Using PET-MAD-S 1.6 calculations run in UPET 0.3.1, the density and elastic constant C12 were determined for 14 crystals of two elements. The results are shown below.

```
crystal    structure  density (g/cm³)  C12 (GPa)
Li3Mg          Fm-3m            0.895       15.7
LiSc       CsCl type            2.031       46.0
YF3        ReO3 type            2.949       16.3
SiC      zinc blende            3.217      128.0
GaP             Pa-3            4.456       38.7
LiGa2         P6/mmm            4.848       37.7
PdP2            Pa-3            5.901       76.5
TaAl3         I4/mmm            6.962       94.8
HgTe          P3_121            8.185        4.3
ZrAg          P4/nmm            8.217       96.5
Cu3Ge     Cu3Au type            8.821      101.8
GaPb4         I4/mmm           10.287       36.3
Th2Sn         I4/mcm           10.590       49.0
NbPb2         P6_222           12.107       44.8
```

The elastic constant C12 and the density do not appear to be related in any consistent way for these crystals.